The table below lists the heat capacity at 300 K, longitudinal speed of sound and volume per atom of 13 crystals with the Heusler structure, which I calculated with PBEsol in VASP 6.6.1.

<table>
<tr><th>crystal</th><th>isobaric heat capacity at 300 K (J/(K·mol of atoms))</th><th>longitudinal speed of sound (km/s)</th><th>volume per atom (Å³)</th></tr>
<tr><td>YAlAg2</td><td>25.1</td><td>4.131</td><td>19.11</td></tr>
<tr><td>LiPd2Si</td><td>22.8</td><td>5.228</td><td>12.68</td></tr>
<tr><td>V2RuW</td><td>23.5</td><td>6.121</td><td>13.63</td></tr>
<tr><td>ScInNi2</td><td>24.6</td><td>5.235</td><td>14.80</td></tr>
<tr><td>TiNbRu2</td><td>24.4</td><td>5.975</td><td>14.80</td></tr>
<tr><td>LiNi2Si</td><td>21.5</td><td>6.475</td><td>10.29</td></tr>
<tr><td>ScGaNi2</td><td>24.5</td><td>5.505</td><td>13.25</td></tr>
<tr><td>LuPd2Pb</td><td>25.9</td><td>3.422</td><td>18.94</td></tr>
<tr><td>Ga2IrRu</td><td>24.2</td><td>5.356</td><td>13.51</td></tr>
<tr><td>TiTaMo2</td><td>24.5</td><td>5.039</td><td>15.84</td></tr>
<tr><td>ZrAlCu2</td><td>24.0</td><td>5.506</td><td>14.72</td></tr>
<tr><td>YCu2Sn</td><td>25.1</td><td>4.364</td><td>17.46</td></tr>
<tr><td>YInCu2</td><td>25.1</td><td>4.434</td><td>17.48</td></tr>
</table>

As a rough rule, the larger the volume per atom, the higher the heat capacity at 300 K, with some exceptions. Not every pair fits. For ZrAlCu2 and ScGaNi2 the volume per atom is 14.72 Å³ and 13.25 Å³, the heat capacity at 300 K 24.0 J/(K·mol of atoms) and 24.5 J/(K·mol of atoms), so ZrAlCu2 has the lower heat capacity at 300 K in spite of its larger volume per atom.